Computed density of states near the Fermi level and degree of spin polarisation near the Fermi level for crystals that contain zirconium

The table lists the density of states near the Fermi level and degree of spin polarisation near the Fermi level of 6 crystals that contain zirconium, calculated with LAK in VASP 6.6.1. A relaxation with PBEsol precedes these calculations and supplies the crystal structures. Unlike the other columns, the mean atomic mass requires no calculation beyond the formula.

| crystal | DOS within 0.2 eV of the Fermi level (states/eV per atom) | degree of spin polarisation (%) | mean atomic mass (u) |
|---|---|---|---|
| ZrHfVSe6 (P3m1) | 0.3 | 3.88 | 88 |
| ZrCoMoSi2 (I-4m2) | 0.6 | 10.55 | 60 |
| ZrCrN2 (P-3m1) | 0.2 | 19.10 | 43 |
| ZrCrCN (P4/mmm) | 0.2 | 36.94 | 42 |
| ZrRuPb2O6 (P4/mmm) | 0.2 | 89.07 | 70 |
| Sr2ZrRuO6 (P4/mmm) | 0.2 | 89.57 | 46 |

Sr2ZrRuO6 has the highest degree of spin polarisation near the Fermi level in the table, at 89.57 %, and ZrHfVSe6 the lowest, at 3.88 %. Crystals with a higher degree of spin polarisation near the Fermi level mostly have a lower density of states near the Fermi level. ZrCoMoSi2 departs from this tendency: its degree of spin polarisation near the Fermi level is higher than that of ZrHfVSe6 (10.55 % against 3.88 %), yet its density of states near the Fermi level is higher (0.6 states/eV per atom against 0.3 states/eV per atom).